For 15 crystals that contain aluminium, the table lists volume per atom, minimum optical phonon frequency and shear modulus as calculated at the PET-OMAD-S level in UPET. The mean atomic mass is not a calculated result but follows directly from the formula.

| crystal | structure | volume per atom (Å³) | mean atomic mass (u) | min. optical phonon at Γ (cm⁻¹) | shear modulus (GPa) |
|---|---|---|---|---|---|
| AlIn4Sb5 | Imm2 | 33.393 | 109.5 | 34.64 | 20.86 |
| Al2GaIn3Sb6 | P3m1 | 31.692 | 99.9 | 25.07 | 22.68 |
| BaAl2 | P4/nmm | 28.015 | 63.8 | 79.67 | 22.45 |
| Ga3AlAs4 | P-43m | 22.785 | 67.0 | 68.31 | 37.08 |
| Al2InP3 | Imm2 | 21.941 | 43.6 | 82.69 | 36.55 |
| Al5As3P2 | Cm | 21.861 | 42.2 | 78.48 | 37.92 |
| Al2GaSb2N | Imm2 | 21.364 | 63.5 | 60.19 | 36.27 |
| Al2InPt | P-3m1 | 20.144 | 91.0 | 45.37 | 27.72 |
| Sc2AlGa | P4/mmm | 18.401 | 46.7 | 60.86 | 40.06 |
| TiTaAl2 | Pmmm | 16.020 | 70.7 | 85.77 | 68.42 |
| TiTaAl6 | C2/m | 15.570 | 48.8 | 145.22 | 86.35 |
| Ti2Al5Mo | Pmm2 | 15.302 | 40.8 | 158.22 | 72.18 |
| Al4CuIr | I422 | 15.004 | 60.6 | 114.89 | 16.42 |
| VAlO4 | Cmcm | 10.780 | 23.7 | 191.57 | 86.82 |
| GaAlN2 | P4/mmm | 8.879 | 31.2 | 231.53 | 171.06 |

On the whole, the mean atomic mass falls as the shear modulus rises, though not for every pair. The tendency does not hold for Al2InPt and Al4CuIr. Although Al2InPt has the higher shear modulus, 27.72 GPa compared with 16.42 GPa, its mean atomic mass of 91.0 u is higher than the 60.6 u of Al4CuIr. The shear modulus is highest for GaAlN2 and lowest for Al4CuIr.